# Maximum shift of a host atom and maximum gap near the Fermi level of point defects in crystals that contain sulfur

Listed here are 20 point defects in crystals that contain sulfur together with their maximum shift of a host atom and maximum gap near the Fermi level. The values come from r2SCAN calculations run in VASP.

| crystal | crystal structure | defect | max. shift of a host atom (Å) | max. gap near the Fermi level (eV) |
|---|---|---|---|---|
| ZnCd2SeS2 | I-4m2 | Cd vacancy, cell of 29 atoms | 0.83 | 1.25 |
| Zn3CdSeS3 | P3m1 | Se vacancy, cell of 31 atoms | 0.55 | 1.85 |
| Sb2S3 | – | Sb-on-S antisite (2-fold site), sheet, cell of 30 atoms | 0.15 | 0.77 |
| Na3TaS4 | P-43m | S vacancy, cell of 31 atoms | 0.29 | 1.95 |
| CdPb3Se3S | R3m | Pb-on-S antisite, cell of 32 atoms | 0.14 | 0.51 |
| Mg3CdTeS3 | P3m1 | S vacancy (next to 3 Cd and 1 Mg), cell of 31 atoms | 0.86 | 1.18 |
| Zn6TeSe3S2 | Pm | Zn vacancy (site 1 of 6), cell of 23 atoms | 0.24 | 1.64 |
| Hf2Sn2SeS7 | Cm | Se-on-S antisite (site 1 of 5), cell of 24 atoms | 0.14 | 0.48 |
| Sn2Pb3S5 | C2/m | S interstitial, cell of 31 atoms | 1.01 | 0.66 |
| MoS2 | – | Mo-on-S antisite, sheet, cell of 36 atoms | 0.11 | 0.67 |
| Zn2Cd2SeS3 | P3m1 | Cd-on-Zn antisite (next to 4 S), cell of 32 atoms | 0.16 | 1.70 |
| BiSbS3 | – | Sb vacancy, sheet, cell of 19 atoms | 0.56 | 0.56 |
| Cu3TeS3Cl | R3m | Te vacancy, cell of 31 atoms | 0.54 | 0.70 |
| Zn2BeS3 | P3m1 | Zn vacancy (site 1 of 2), cell of 23 atoms | 0.12 | 3.45 |
| ReSeS | F-43m | H interstitial, cell of 25 atoms | 0.14 | 0.44 |
| Zn2SeS | P-4m2 | Se-on-S antisite, cell of 32 atoms | 0.09 | 2.18 |
| MgCdS2 | I-42d | H interstitial, cell of 33 atoms | 0.38 | 2.43 |
| Cu2ZnSnS4 | I-42m | Zn-on-Cu antisite, cell of 32 atoms | 0.06 | 0.32 |
| Zn2CdS3 | P3m1 | S vacancy (next to 3 Cd and 1 Zn), cell of 23 atoms | 0.49 | 1.96 |
| Lu2CdS4 | spinel | Cd vacancy, cell of 27 atoms | 0.04 | 1.96 |

Knowing the maximum gap near the Fermi level of a crystal here says little about its maximum shift of a host atom. The 3 crystals that contain tin have a mean maximum gap near the Fermi level of 0.49 eV, while the others have a mean of 1.48 eV.